Below you find the maximum atomic spin moment and density of states near the Fermi level of 6 crystals of two elements. None of these values were measured. They were calculated with LDA in GPAW. The mean atomic mass is not a calculated result. It follows directly from the chemical formula.

| crystal | structure | max. spin moment of an atom (μB) | DOS within 0.2 eV of the Fermi level (states/eV per atom) | mean atomic mass (u) |
|---|---|---|---|---|
| YCo2 | cubic Laves | 0.0 | 1.311 | 68.92 |
| CoW | CsCl type | 0.0 | 1.728 | 121.39 |
| GaNi3 | Cu3Au type | 0.2 | 1.018 | 61.45 |
| Co3Ge | Cu3Au type | 0.4 | 1.561 | 62.36 |
| Fe3Ge | P6_3/mmc | 1.3 | 1.359 | 60.04 |
| MnGa | P4/mmm | 2.2 | 0.499 | 62.33 |

A pattern appears when we sort by mean atomic mass. As the mean atomic mass becomes higher, the maximum atomic spin moment mostly becomes smaller. Some crystals may break the pattern. Not every crystal follows this trend. Compare Co3Ge with GaNi3. Co3Ge has the higher mean atomic mass of the two, 62.36 u against 61.45 u. Yet its maximum atomic spin moment is larger, 0.4 μB against 0.2 μB. Compare Co3Ge and MnGa. Their mean atomic mass is almost the same, 62.36 u and 62.33 u. Their maximum atomic spin moment is clearly different, 0.4 μB and 2.2 μB.